Arsenic-doped crystals that contain oxygen: maximum gap near the Fermi level, distance to the site's neighbours, change in volume per atom and substitution energy

For 9 arsenic-doped crystals that contain oxygen, the maximum gap near the Fermi level, distance to the site's neighbours, change in volume per atom and substitution energy given here were calculated with HSE06, using the unnamed code.

<table>
<tr><th>crystal</th><th>crystal structure</th><th>defect</th><th>max. gap near the Fermi level (eV)</th><th>mean distance to neighbours (Å)</th><th>change in volume (%)</th><th>substitution energy (eV)</th></tr>
<tr><td>In2O3</td><td>R-3c</td><td>As-doped, cell of 30 atoms</td><td>1.530</td><td>2.168</td><td>-0.14</td><td>2.8</td></tr>
<tr><td>LaAlO3</td><td>R-3c</td><td>As-doped, cell of 40 atoms</td><td>3.688</td><td>2.067</td><td>3.58</td><td>7.9</td></tr>
<tr><td>BiVO4</td><td>I4_1/a</td><td>As-doped, cell of 24 atoms</td><td>3.577</td><td>2.554</td><td>3.51</td><td>1.0</td></tr>
<tr><td>ZrSiO4</td><td>I4_1/amd</td><td>As-doped, cell of 48 atoms</td><td>2.109</td><td>2.133</td><td>3.56</td><td>9.3</td></tr>
<tr><td>LiNbO3</td><td>R3c</td><td>As-doped, cell of 40 atoms</td><td>4.411</td><td>1.869</td><td>-2.61</td><td>6.2</td></tr>
<tr><td>Ba3ZnN2O</td><td>P4/mmm</td><td>As-doped, cell of 28 atoms</td><td>1.653</td><td>2.194</td><td>5.15</td><td>-0.6</td></tr>
<tr><td>AlAgO2</td><td>P6_3/mmc</td><td>As-doped, cell of 32 atoms</td><td>1.103</td><td>2.075</td><td>3.65</td><td>7.4</td></tr>
<tr><td>ZnAlNO</td><td>Pca2_1</td><td>As-doped, cell of 32 atoms</td><td>2.603</td><td>2.294</td><td>5.21</td><td>3.7</td></tr>
<tr><td>ZnGaNO</td><td>Pca2_1</td><td>As-doped, cell of 32 atoms</td><td>2.087</td><td>2.300</td><td>4.73</td><td>2.2</td></tr>
</table>

Where the substitution energy is higher, the distance to the site's neighbours is mostly smaller. As-doped ZrSiO4 goes against this trend. Its substitution energy is higher than that of As-doped LiNbO3, 9.3 eV against 6.2 eV. Yet its distance to the site's neighbours is larger, 2.133 Å against 1.869 Å. The substitution energy is highest for As-doped ZrSiO4 and lowest for As-doped Ba3ZnN2O, with values of 9.3 eV and -0.6 eV. The energies listed are for neutral defects, where atoms are exchanged with the pure elements.